Calculated mean nearest-neighbour distance, density of states near the Fermi level, work function and surface energy are given for 7 films with (010) faces. The calculations used PBEsol and were run in the unnamed code.

```
crystal	crystal structure	film	mean nearest-neighbour distance (Å)	DOS within 0.2 eV of the Fermi level (states/eV per atom)	work function (eV)	surface energy (J/m²)
CoIr2Ru(010)	Cm	6.7 Å	2.5174	1.6	4.8	3.400
UReB4(010)	Cmmm	13.9 Å	1.9766	0.7	3.2	3.041
TiAl4Co(010)	Amm2	7.8 Å	2.4967	0.6	4.3	1.699
NiCuAgSn(010)	P2_1/m	4.3 Å	2.5479	0.6	4.4	1.071
Hf2NbVN4(010)	Cm	6.2 Å	2.0274	0.5	3.6	2.754
NiPdGe2(010)	P2_1/m	7.0 Å	2.3499	0.4	4.6	1.508
AlSb(010)	Cm	9.6 Å	2.6950	0.2	4.3	0.394
```

In this table the density of states near the Fermi level is highest for CoIr2Ru(010) and lowest for AlSb(010), with values of 1.6 states/eV per atom and 0.2 states/eV per atom. A higher density of states near the Fermi level mostly goes with a higher surface energy in this set. The tendency does not hold for NiCuAgSn(010) compared with Hf2NbVN4(010). With a higher density of states near the Fermi level (0.6 states/eV per atom, against 0.5 states/eV per atom for Hf2NbVN4(010)), NiCuAgSn(010) has a lower surface energy, 1.071 J/m² against 2.754 J/m².